### Table of minimum direct gaps for crystals that contain hafnium

Calculations with LDA in GPAW give the minimum direct gaps of the 12 crystals that contain hafnium listed below. Before these calculations, all structures were relaxed with a different method, PBEsol. No calculation enters the mean atomic mass, which is fixed by the formula of each crystal.

| crystal | structure | minimum direct gap (eV) | mean atomic mass (u) |
|---|---|---|---|
| SrHfTiPbO6 | Pmmm | 2.3 | 62 |
| HfSiO4 | P-6m2 | 5.0 | 45 |
| HfO2 | P4_2/nmc | 4.5 | 70 |
| SrHfO3 | cubic perovskite | 3.9 | 63 |
| Zr2HfTiO8 | Pm | 3.0 | 45 |
| ZrHfO4 | Pmma | 4.3 | 56 |
| Hf3Sn3N8 | R3 | 1.2 | 72 |
| HfSi2GeO8 | I-4m2 | 1.5 | 36 |
| HfSi5N8 | Pm | 3.0 | 31 |
| HfTiPb2O6 | I4mm | 2.5 | 74 |
| HfO2 | fluorite | 3.6 | 70 |
| HfZnO3 | R-3 | 4.2 | 58 |

The minimum direct gap does not follow the mean atomic mass in any clear way within this set. The mean atomic mass hardly separates SrHfTiPbO6 from SrHfO3 (62 u against 63 u). Their minimum direct gaps, 2.3 eV and 3.9 eV, differ clearly.